# Table of lattice parameter a and density for crystals of space group I-42m

For 13 crystals of space group I-42m, the table gives the lattice parameter a and density as we calculate them with PET-OMAD-S+D3(BJ), using UPET 0.3.1. Unlike the other columns, the mean atomic mass follows directly from the formula.

<table>
<tr><th>crystal</th><th>mean atomic mass (u)</th><th>a (Å)</th><th>density (g/cm³)</th></tr>
<tr><td>SrCaTi2O6</td><td>31.94</td><td>5.359</td><td>4.8</td></tr>
<tr><td>Al2GaInN4</td><td>36.82</td><td>4.546</td><td>5.3</td></tr>
<tr><td>Zr3TiO8</td><td>37.46</td><td>4.991</td><td>5.8</td></tr>
<tr><td>ScAl2BiO6</td><td>40.39</td><td>5.149</td><td>6.8</td></tr>
<tr><td>TiSn3O8</td><td>44.33</td><td>4.955</td><td>6.8</td></tr>
<tr><td>Zr2HfTiO8</td><td>44.73</td><td>4.983</td><td>7.0</td></tr>
<tr><td>Hf3TiO8</td><td>59.28</td><td>4.962</td><td>9.4</td></tr>
<tr><td>Cu2WS4</td><td>62.74</td><td>5.303</td><td>5.4</td></tr>
<tr><td>MgCu2SnSe4</td><td>73.25</td><td>5.702</td><td>5.3</td></tr>
<tr><td>NaInCd2Se4</td><td>84.81</td><td>6.228</td><td>5.0</td></tr>
<tr><td>CdCu2SiTe4</td><td>97.25</td><td>6.031</td><td>6.1</td></tr>
<tr><td>In4GeSb2Te</td><td>112.88</td><td>6.352</td><td>5.8</td></tr>
<tr><td>CdAu2SiTe4</td><td>130.60</td><td>6.220</td><td>7.4</td></tr>
</table>

The lattice parameter a ranges from 4.546 Å for Al2GaInN4 to 6.352 Å for In4GeSb2Te. Sorting the rows by lattice parameter a shows that the mean atomic mass mostly grows along with it, so a larger lattice parameter a tends to mean a higher mean atomic mass. SrCaTi2O6 and Hf3TiO8 go against this tendency: SrCaTi2O6 has the larger lattice parameter a (5.359 Å against 4.962 Å), yet its mean atomic mass is lower, 31.94 u against 59.28 u. For the remaining crystals the mean lattice parameter a is 5.218 Å, while for the 3 that contain tellurium it is 6.201 Å. A close match in lattice parameter a (6.228 Å for NaInCd2Se4, 6.220 Å for CdAu2SiTe4) does not carry over to the mean atomic mass, which is 84.81 u for NaInCd2Se4 and 130.60 u for CdAu2SiTe4.

These calculations leave open whether every crystal here can be made. Some of them exist only on paper.